**Crystals with the rock-salt structure, volume per atom, Fermi velocity, band gap and density from calculation**

For 8 crystals with the rock-salt structure, the volume per atom, Fermi velocity, band gap and density given below were calculated with PBE+D3(BJ) using GPAW 26.7.0.

| crystal | volume per atom (Å³) | mean Fermi velocity (×10⁵ m/s) | band gap (eV) | density (g/cm³) |
|---|---|---|---|---|
| CuI | 22.5 | 3.918 | 0.0 | 7.04 |
| BiSe | 28.0 | 9.850 | 0.0 | 8.55 |
| AuBr | 23.2 | 4.555 | 0.0 | 9.90 |
| CuSe | 16.3 | 8.414 | 0.0 | 7.26 |
| InS | 22.0 | 7.779 | 0.0 | 5.54 |
| LaS | 24.7 | 7.144 | 0.0 | 5.76 |
| LaSe | 27.5 | 6.821 | 0.0 | 6.58 |
| LaTe | 32.8 | 6.524 | 0.0 | 6.75 |

The volume per atom of these crystals shows no clear dependence on their Fermi velocity.